## Table of Fermi velocity and mean nearest-neighbour distance for crystals that contain nitrogen

Listed below are 9 crystals that contain nitrogen with their Fermi velocity and mean nearest-neighbour distance. The values were calculated in VASP at the rev-vdW-DF2 level. The mean atomic mass in the table was not a result of the calculations but followed from the formula.

\begin{tabular}{lrrrr}
\hline
crystal & structure & mean atomic mass (u) & mean Fermi velocity (×10⁵ m/s) & mean nearest-neighbour distance (Å) \\
\hline
GaAuIN & R3m & 101.90 & 6.076 & 2.51 \\
HgSnPN & P-6m2 & 91.07 & 3.583 & 2.50 \\
AuN2 & Fmmm & 74.99 & 3.782 & 1.98 \\
In2PN & P-6m2 & 68.66 & 2.238 & 2.30 \\
TiMoN2 & P-3m1 & 42.96 & 3.645 & 2.14 \\
Co2NF & R3m & 37.72 & 2.165 & 1.86 \\
CrN & WC type & 33.00 & 3.308 & 2.01 \\
CuN2 & fluorite & 30.52 & 6.507 & 2.07 \\
BN & WC type & 12.41 & 8.618 & 1.81 \\
\hline
\end{tabular}

Where the mean atomic mass was higher, the mean nearest-neighbour distance was usually larger too. AuN2 and TiMoN2 went against this. With a mean atomic mass of 74.99 u, AuN2 exceeded TiMoN2, at 42.96 u, yet the mean nearest-neighbour distance of AuN2 was 1.98 Å and thus smaller than the 2.14 Å of TiMoN2. Of the crystals in the table, GaAuIN had the largest mean nearest-neighbour distance, at 2.51 Å, and BN the smallest, at 1.81 Å.